We report the band gap, minimum optical phonon frequency and maximum zone-centre phonon frequency without LO shift of 13 crystals that contain fluorine. Each value was calculated with PBE, as implemented in SIESTA.

```json
[
  {"crystal": "BaF2", "structure": "fluorite", "band gap (eV)": 6.682, "min. optical phonon at Γ (cm⁻¹)": 184.91, "max. phonon at Γ, no LO shift (cm⁻¹)": 247.7},
  {"crystal": "SrCdF4", "structure": "R-3m", "band gap (eV)": 3.976, "min. optical phonon at Γ (cm⁻¹)": 83.51, "max. phonon at Γ, no LO shift (cm⁻¹)": 315.1},
  {"crystal": "BiF3", "structure": "Fm-3m", "band gap (eV)": 3.763, "min. optical phonon at Γ (cm⁻¹)": -100.44, "max. phonon at Γ, no LO shift (cm⁻¹)": 347.5},
  {"crystal": "VNiF", "structure": "R3m", "band gap (eV)": 0.000, "min. optical phonon at Γ (cm⁻¹)": 105.32, "max. phonon at Γ, no LO shift (cm⁻¹)": 457.6},
  {"crystal": "MgCdNF", "structure": "P3m1", "band gap (eV)": 0.000, "min. optical phonon at Γ (cm⁻¹)": 73.13, "max. phonon at Γ, no LO shift (cm⁻¹)": 534.3},
  {"crystal": "MgHgNF", "structure": "P3m1", "band gap (eV)": 0.000, "min. optical phonon at Γ (cm⁻¹)": 33.82, "max. phonon at Γ, no LO shift (cm⁻¹)": 537.0},
  {"crystal": "Ag2PtF6", "structure": "P-3m1", "band gap (eV)": 1.907, "min. optical phonon at Γ (cm⁻¹)": -112.77, "max. phonon at Γ, no LO shift (cm⁻¹)": 545.3},
  {"crystal": "Mg3NF3", "structure": "Pm-3m", "band gap (eV)": 3.494, "min. optical phonon at Γ (cm⁻¹)": 194.06, "max. phonon at Γ, no LO shift (cm⁻¹)": 559.4},
  {"crystal": "TlO4F", "structure": "F-43m", "band gap (eV)": 0.000, "min. optical phonon at Γ (cm⁻¹)": -603.35, "max. phonon at Γ, no LO shift (cm⁻¹)": 599.9},
  {"crystal": "MgZnNF", "structure": "P3m1", "band gap (eV)": 0.000, "min. optical phonon at Γ (cm⁻¹)": 112.38, "max. phonon at Γ, no LO shift (cm⁻¹)": 623.1},
  {"crystal": "MgCuNF", "structure": "P3m1", "band gap (eV)": 0.000, "min. optical phonon at Γ (cm⁻¹)": -80.89, "max. phonon at Γ, no LO shift (cm⁻¹)": 658.1},
  {"crystal": "Tl2SiF6", "structure": "Fm-3m", "band gap (eV)": 4.928, "min. optical phonon at Γ (cm⁻¹)": 49.95, "max. phonon at Γ, no LO shift (cm⁻¹)": 681.1},
  {"crystal": "Cs2SiF6", "structure": "Fm-3m", "band gap (eV)": 7.157, "min. optical phonon at Γ (cm⁻¹)": 62.17, "max. phonon at Γ, no LO shift (cm⁻¹)": 684.1}
]
```

Crystals that contain magnesium, 5 in number, have a mean band gap of 0.699 eV, whereas the others have one of 3.552 eV. Across these crystals, the minimum optical phonon frequency does not follow the band gap in any clear way. Measured band gaps are usually larger than those calculated with PBE. Any negative frequency in the phonon table corresponds to an imaginary mode. Such a mode means that the structure is not stable as given.